**Results for point defects in crystals that contain cadmium: gap between filled and empty levels, change in volume per atom and distance to the site's neighbours**

Here are the gap between filled and empty levels, change in volume per atom and distance to the site's neighbours of 13 point defects in crystals that contain cadmium. None of these values is taken from experiment: each comes from my own HISS calculation in the unnamed plane-wave code.

| crystal | crystal structure | defect | gap between filled and empty levels (eV) | change in volume (%) | mean distance to neighbours (Å) |
|---|---|---|---|---|---|
| CdSiSnO5 | C2/c | In-doped, cell of 32 atoms | 1.995 | 3.760 | 1.998 |
| In2CdO4 | spinel | 12.5% Ga | 3.600 | −2.395 | 2.023 |
| CdAg2SnSe2S2 | Fmm2 | O-doped, cell of 32 atoms | 1.268 | −2.458 | 2.267 |
| In4CdP4S | R3m | Al-doped, cell of 40 atoms | 1.856 | −1.124 | 2.403 |
| CdSiP2 | I-42d | Fe-doped, cell of 40 atoms | 2.147 | −0.806 | 2.449 |
| Zn3Cd2Se4S | R3m | Mg-doped, cell of 40 atoms | 2.344 | −0.512 | 2.481 |
| CdSe | wurtzite | Zn-doped, cell of 36 atoms | 1.997 | −1.246 | 2.485 |
| Cd5HgSe5S | R3 | Mg-doped, cell of 24 atoms | 1.848 | −0.723 | 2.559 |
| CdSnAs2 | I-42d | In-doped, cell of 32 atoms | 0.000 | −0.036 | 2.614 |
| CdHg2Se2S | Cmc2_1 | As-doped, cell of 36 atoms | 0.565 | 0.841 | 2.643 |
| CdAg2GeTe4 | I-42m | Sn-doped, cell of 32 atoms | 0.922 | 1.300 | 2.745 |
| CdS | rock salt | Gd-doped, cell of 32 atoms | 0.000 | 1.702 | 2.757 |
| CdTe | wurtzite | Hg-doped, cell of 36 atoms | 1.824 | −0.028 | 2.826 |

Crystals with a larger gap between filled and empty levels mostly have a smaller distance to the site's neighbours. The tendency does not hold for Zn-doped CdSe and O-doped CdAg2SnSe2S2: although the gap between filled and empty levels of Zn-doped CdSe (1.997 eV) is larger than that of O-doped CdAg2SnSe2S2 (1.268 eV), the distance to the site's neighbours of Zn-doped CdSe (2.485 Å) is larger than that of O-doped CdAg2SnSe2S2 (2.267 Å).